**Results: mean nearest-neighbour distance and density of states near the Fermi level of films with (111) faces that contain magnesium**

For 6 films with (111) faces that contain magnesium, we calculated the mean nearest-neighbour distance and density of states near the Fermi level with PBEsol in Quantum ESPRESSO 7.5, and the results are collected below.

```
crystal         crystal structure                     film  mean nearest-neighbour distance (Å)  DOS within 0.2 eV of the Fermi level (states/eV per atom)
MgScPd2(111)                    –   8 Å, Pd at the surface                               2.7303                                                       0.82
MgScPt2(111)                    –   8 Å, Pt at the surface                               2.7312                                                       0.82
MgScAl2(111)                    –   8 Å, Al at the surface                               3.0008                                                       0.91
Mg3Sc3Al2(111)                  –  10 Å, Mg at the surface                               3.0038                                                       1.01
Mg3Sc(111)                      –   8 Å, Mg at the surface                               3.1338                                                       1.00
La3Mg(111)             Cu3Au type                   11.6 Å                               3.4334                                                       1.44
```

The density of states near the Fermi level and the mean nearest-neighbour distance go roughly together in this table, in that a higher density of states near the Fermi level usually comes with a larger mean nearest-neighbour distance. This does not hold for Mg3Sc3Al2(111) and Mg3Sc(111). The density of states near the Fermi level of Mg3Sc3Al2(111) is higher (1.01 states/eV per atom against 1.00 states/eV per atom), but its mean nearest-neighbour distance of 3.0038 Å is smaller than the 3.1338 Å of Mg3Sc(111).